For 16 crystals that contain fluorine, the effective electron mass and density were calculated with PBEsol+D3, using SIESTA, and are collected in the following table. The mean atomic mass in the table was not calculated but follows from the formula of each crystal.

```
crystal         structure  electron mass (mₑ)  density (g/cm³)  mean atomic mass (u)
BaIF               P4/nmm                0.44            5.738                    94
Cs2SiF6             Fm-3m                0.45            4.173                    45
Rb4ClF3             Pm-3m                0.46            3.474                    54
Li4NF              I4_1/a                0.47            1.762                    10
Ag2SiF6             Fm-3m                0.47            5.502                    40
Ca4H7F              P-43m                0.50            2.032                    16
MgF2               rutile                0.52            3.116                    21
BaBrF              P4/nmm                0.53            5.413                    79
CaCdF4               Pmmn                0.54            4.805                    38
KF              rock salt                0.54            2.621                    29
K2SiF6              Fm-3m                0.56            2.939                    24
BaClF              P4/nmm                0.58            4.758                    64
BaSnF4             P4/nmm                0.61            5.539                    55
K2HF               P4/mmm                0.70            2.086                    25
Mg3PbF8             Pm-3m                0.74            5.023                    36
KPbF3    cubic perovskite                0.74            4.751                    61
```

When one element is exchanged for heavier members of the same group, as in BaClF 0.58 mₑ, BaBrF 0.53 mₑ, BaIF 0.44 mₑ, the effective electron mass falls at each step. Within this table, the mean atomic mass gives no clear indication of the effective electron mass.